Calculated distance to the site's neighbours and change in volume per atom of point defects in crystals that contain sulfur

For 11 point defects in crystals that contain sulfur, the distance to the site's neighbours and change in volume per atom given here were obtained from MACE-MPA-0 calculations carried out with MACE 0.3.16.

```
crystal	crystal structure	defect	mean distance to neighbours (Å)	change in volume (%)
ZrSn3S8	R-3m	8.33% Ga	2.52	-1.23
ZnS	R3m	5.56% Cu	2.32	-0.11
CuAsS	Pnma	Fe-doped, cell of 24 atoms	2.33	0.14
LiScS2	R-3m	P-doped, cell of 28 atoms	2.59	0.62
MnCu2SnS4	I-42m	12.5% Pd	2.42	0.71
CdHgS2	Pna2_1	Se-doped, cell of 32 atoms	2.68	0.84
ScTlS2	P6_3/mmc	Sn-doped, +1% biaxial strain in the (0001) plane, cell of 32 atoms	2.64	0.94
Mg2ZnCd2S5	Imm2	As-doped, cell of 30 atoms	2.58	1.73
Lu2MgS4	spinel	Sb-doped, cell of 28 atoms	2.64	1.99
LiTaS2	P6_3/mmc	Na-doped, cell of 32 atoms	2.68	2.10
Cd3SeS2	P-3m1	12.5% Bi	2.93	3.41
```

The change in volume per atom and the distance to the site's neighbours tend to rise together: where the change in volume per atom is larger, the distance to the site's neighbours is mostly larger too. This is not without exceptions. Fe-doped CuAsS, whose change in volume per atom of 0.14 % is larger than that of ZrSn3S8 with 8.33% Ga (−1.23 %), has a distance to the site's neighbours of 2.33 Å, which is smaller than the 2.52 Å of ZrSn3S8 with 8.33% Ga. Taken separately, the 3 crystals that contain cadmium average 2.73 Å in distance to the site's neighbours, and the rest average 2.52 Å.